## Calculated gap between filled and empty levels, outward shift of the neighbours and maximum shift of a host atom of point defects in crystals that contain titanium

The gap between filled and empty levels, outward shift of the neighbours and maximum shift of a host atom of 7 point defects in crystals that contain titanium follow, all computed in the unnamed plane-wave code with LDA.

```
crystal	crystal structure	defect	gap between filled and empty levels (eV)	mean outward shift of neighbours (Å)	max. shift of a host atom (Å)
ZrTi3O8	Cmmm	Zr-on-Ti antisite (site 1 of 2), cell of 48 atoms	2.042	0.105	0.1
Ba3TiO5	I4/mcm	O vacancy (6-fold site), cell of 35 atoms	0.802	0.082	0.2
BaSrTiSnO6	Pmm2	O vacancy (next to 1 Ti), cell of 29 atoms	0.000	0.270	0.3
TiO2	P4_2/mnm	O vacancy, cell of 23 atoms	0.000	0.328	0.4
LiTiPO5	Pnma	Li vacancy, cell of 31 atoms	0.000	0.097	0.1
Zr2HfTiO8	I-4	Hf vacancy, cell of 47 atoms	0.000	0.130	0.2
BaTiO3	Amm2	Ti vacancy, +2.4% biaxial strain in the (001) plane, cell of 29 atoms	0.000	0.203	0.3
```

Of all entries, the O vacancy in TiO2 has the largest outward shift of the neighbours, 0.328 Å, and the O vacancy in Ba3TiO5 the smallest, 0.082 Å. A larger maximum shift of a host atom mostly goes with a larger outward shift of the neighbours. Compare the O vacancy in Ba3TiO5 with the Zr-on-Ti antisite in ZrTi3O8: the maximum shift of a host atom of the O vacancy in Ba3TiO5 is larger at 0.2 Å (against 0.1 Å), but its outward shift of the neighbours of 0.082 Å is smaller than the 0.105 Å of the Zr-on-Ti antisite in ZrTi3O8.